Calculated volume per atom and density of crystals of space group P4/mmm

All values in the table were calculated with PBE in VASP and give the volume per atom and density of 10 crystals of space group P4/mmm.

```
crystal   volume per atom (Å³)  density (g/cm³)
Be2NiH                     8.2              4.0
ScTi3N3                   11.4              4.8
Mg5TlO4                   12.3              5.3
AuOs3                     15.6             20.4
Pt3Te                     17.6             16.8
SmGaC                     17.9              7.2
Al5Ga                     23.7              2.4
ScAl2As3                  23.9              3.8
NbSnSe4                   24.1              6.0
Ge2Sb2Te                  36.1              4.8
```

- Across the table, the density gives no clear indication of the volume per atom.
- Density is given by the mean atomic mass in u over the volume per atom in Å³, times 1.6605 for g/cm³.
- Ge2Sb2Te has the largest volume per atom in the table (36.1 Å³), and Be2NiH has the smallest volume per atom (8.2 Å³).